**Crystals of three elements: mean nearest-neighbour distance, density and formation energy**

With SCAN+rVV10 in VASP 6.6.1, the mean nearest-neighbour distance, density and formation energy were calculated for 15 crystals of three elements. The table collects the results. Mean atomic masses are derived from the formulas and do not come from the calculations.

| crystal | mean nearest-neighbour distance (Å) | mean atomic mass (u) | density (g/cm³) | formation energy (eV/atom) |
|---|---|---|---|---|
| CsSnBr3 (Pnma) | 3.008 | 98.3 | 4.540 | -1.5069 |
| In4Bi3As (P-43m) | 2.759 | 145.1 | 6.926 | -0.0888 |
| MgNbPt2 (P4/mmm) | 2.743 | 126.8 | 13.819 | -0.9676 |
| MgPt2W (P4/mmm) | 2.738 | 149.6 | 16.701 | -0.6557 |
| MgPb2S3 (Immm) | 2.734 | 89.1 | 6.340 | -0.9289 |
| CoSnPb (Ima2) | 2.716 | 128.3 | 11.249 | 0.2319 |
| ZrSn3Se8 (P-3m1) | 2.710 | 89.9 | 5.651 | -0.5977 |
| Sn4TeS7 (P3m1) | 2.603 | 68.9 | 4.673 | -0.4305 |
| Mg2TeS (Cm) | 2.536 | 52.1 | 3.166 | -1.2790 |
| TiIrSi (P-62m) | 2.475 | 89.4 | 10.521 | -1.1121 |
| Ti5NbC3 (P31m) | 2.118 | 40.9 | 5.146 | -0.7182 |
| LaAlO3 (R-3c) | 2.019 | 42.8 | 6.582 | -3.7855 |
| MgHfO3 (R-3) | 2.014 | 50.2 | 7.446 | -3.5717 |
| YGaO3 (R-3c) | 2.011 | 41.3 | 6.296 | -3.0523 |
| GaBN2 (P-4m2) | 1.703 | 27.1 | 5.402 | -0.7091 |

The largest mean nearest-neighbour distance in the table belongs to CsSnBr3, at 3.008 Å, and the smallest to GaBN2, at 1.703 Å. On the whole, mean nearest-neighbour distance follows mean atomic mass: where the mean atomic mass is higher, the mean nearest-neighbour distance tends to be larger. Not every pair follows this. MgPt2W has a higher mean atomic mass than CsSnBr3, 149.6 u against 98.3 u, yet its mean nearest-neighbour distance is smaller: 2.738 Å against 3.008 Å. ZrSn3Se8 and MgPb2S3 form a further exception. The mean atomic mass of ZrSn3Se8, 89.9 u, is higher than the 89.1 u of MgPb2S3, whereas the mean nearest-neighbour distance of ZrSn3Se8, 2.710 Å, is smaller than the 2.734 Å of MgPb2S3.